Calculated bulk moduli for crystals of three elements

Table of bulk moduli, calculated with revPBE in the unnamed code, covering 9 crystals of three elements. Mean atomic mass comes straight from the formula, not from the calculations.

| crystal | structure | bulk modulus (GPa) | mean atomic mass (u) |
|---|---|---|---|
| LaAlO3 | cubic perovskite | 182 | 43 |
| MgAl2O4 | spinel | 173 | 20 |
| CdAl2O4 | spinel | 165 | 33 |
| HgCr2O4 | spinel | 147 | 53 |
| BaZrO3 | cubic perovskite | 141 | 55 |
| CuInS2 | chalcopyrite | 58 | 61 |
| TlCdF3 | cubic perovskite | 48 | 75 |
| LiInTe2 | chalcopyrite | 21 | 94 |
| CsSnI3 | cubic perovskite | 13 | 126 |

On the whole, crystals with a higher bulk modulus have a lower mean atomic mass, though not without exception. Compare LaAlO3 with MgAl2O4: LaAlO3 has the higher bulk modulus (182 GPa against 173 GPa) but the higher mean atomic mass (43 u against 20 u). Range of bulk modulus: from 13 GPa for CsSnI3 up to 182 GPa for LaAlO3. Taking only the 5 crystals that contain oxygen gives a mean bulk modulus of 162 GPa. All other entries give 35 GPa.